For 15 films with (100) faces, we calculated the band gap and ionisation energy with LDA, using SIESTA 5.4.2. The results are given below. Prior to these calculations, the structures were relaxed with PBEsol.

```
crystal         crystal structure                     film  band gap (eV)  ionisation energy (eV)
MgCdF4(100)                  Cmmm                   10.4 Å          3.011                   8.291
TaAlO4(100)                  C2/m                    5.8 Å          4.192                   7.883
LiTaO3(100)                  Cmcm                    9.9 Å          3.222                   7.871
TaNO(100)                    C2/m                    6.2 Å          2.254                   7.524
Zr3Se2O4(100)                   –   8 Å, Se at the surface          1.786                   6.632
Ag2Se(100)             P2_12_12_1                    9.0 Å          0.962                   5.533
MgZn2Te3(100)                   –  11 Å, Te at the surface          2.078                   5.500
Al5As4P(100)                I-4m2                    8.0 Å          1.096                   5.465
Ga3AsN2(100)                 Imm2                    6.9 Å          1.320                   5.431
Mg2SiSnN4(100)                I-4                    9.4 Å          0.150                   5.261
Ga4InAs5(100)                 I-4                   13.7 Å          0.740                   5.080
MgZnO2(100)                  Pmmn                    9.0 Å          0.968                   4.842
LiMnPO4(100)                  I-4                    4.8 Å          1.936                   4.817
Si5Ge(100)                  I-4m2          7.8 Å, H-capped          1.121                   4.753
YSc2InN4(100)               I-4m2                   11.6 Å          0.950                   3.810
```

The highest ionisation energy in the set belongs to MgCdF4(100), at 8.291 eV, while YSc2InN4(100) has the lowest ionisation energy, at 3.810 eV. A higher ionisation energy is, in most cases, accompanied by a larger band gap. Compared with LiMnPO4(100), Ag2Se(100) has a higher ionisation energy (5.533 eV against 4.817 eV) but a smaller band gap (0.962 eV against 1.936 eV), contrary to the trend. Crystals that contain tantalum, 3 in number, have a mean ionisation energy of 7.759 eV, whereas the others have one of 5.451 eV.